Using VASP with PBE, distance to the site's neighbours and change in volume per atom were computed for 9 point defects in crystals that contain vanadium, and these values make up the table below.

```
crystal	crystal structure	defect	mean distance to neighbours (Å)	change in volume (%)
GdVO4	I4_1/amd	16.7% Ge	1.773	0.3
Nb3VC2	P3m1	12.5% N	2.176	-0.3
TaNbVN3	R3	Hf-doped, cell of 24 atoms	2.221	0.8
VO2	rutile	25% Bi, +2.4% biaxial strain in the (001) plane	2.240	10.5
TiV2MoO10	P4mm	10% Cl	2.244	32.1
VAlFe2	Immm	25% Zn, +2% biaxial strain in the (110) plane	2.541	2.5
V6OsGe	Pm-3	Ga-doped, cell of 32 atoms	2.686	0.1
V3Ga	Pm-3n	Zn-doped, cell of 32 atoms	2.687	-0.1
HfTaV4	F-43m	Ti-doped, cell of 24 atoms	3.031	0.0
```

No clear connection between change in volume per atom and distance to the site's neighbours can be read from these values. Reading down the column, Ti-doped HfTaV4 has the largest distance to the site's neighbours, 3.031 Å, and GdVO4 with 16.7% Ge the smallest, 1.773 Å.